**Calculated maximum shift of a host atom and maximum gap near the Fermi level of copper interstitials**

The maximum shift of a host atom and maximum gap near the Fermi level below were calculated for 15 copper interstitials with PBEsol, using VASP 6.6.1.

```
crystal,crystal structure,defect,max. shift of a host atom (Å),max. gap near the Fermi level (eV)
Cs2SiF6,Fm-3m,"Cu interstitial, cell of 37 atoms",0.010,2.15
AlGa5N6,Cm,"Cu interstitial, cell of 37 atoms",0.143,1.93
Al4GaInN6,Cm,"Cu interstitial, cell of 37 atoms",0.172,1.75
RbH,rock salt,"Cu interstitial, cell of 33 atoms",0.875,1.75
CuScO2,R-3m,"Cu interstitial, cell of 29 atoms",0.403,1.74
MgZnO2,P3m1,"Cu interstitial, cell of 37 atoms",1.109,1.55
ScInO3,R32,"Cu interstitial, cell of 41 atoms",0.280,1.26
SiGeO4,I-4,"Cu interstitial, −2% biaxial strain in the (001) plane, cell of 31 atoms",0.154,0.94
Sr6GaN5,P6_3/mcm,"Cu interstitial, cell of 25 atoms",0.063,0.84
Sc2GaInO6,P-3m1,"Cu interstitial, cell of 31 atoms",0.811,0.81
CaSbAsO6,P312,"Cu interstitial, cell of 28 atoms",0.180,0.72
ZnSiN2,P3m1,"Cu interstitial, cell of 37 atoms",2.004,0.71
ZnGeP2,I-42d,"Cu interstitial, cell of 33 atoms",0.089,0.64
ZnCdTe2,P3m1,"Cu interstitial, cell of 37 atoms",0.082,0.64
Y3InN4,Pmmm,"Cu interstitial, cell of 33 atoms",0.759,0.40
```

The maximum gap near the Fermi level is largest for the Cu interstitial in Cs2SiF6, at 2.15 eV, and smallest for the Cu interstitial in Y3InN4, at 0.40 eV. Sorting by maximum shift of a host atom leaves the maximum gap near the Fermi level without a clear pattern.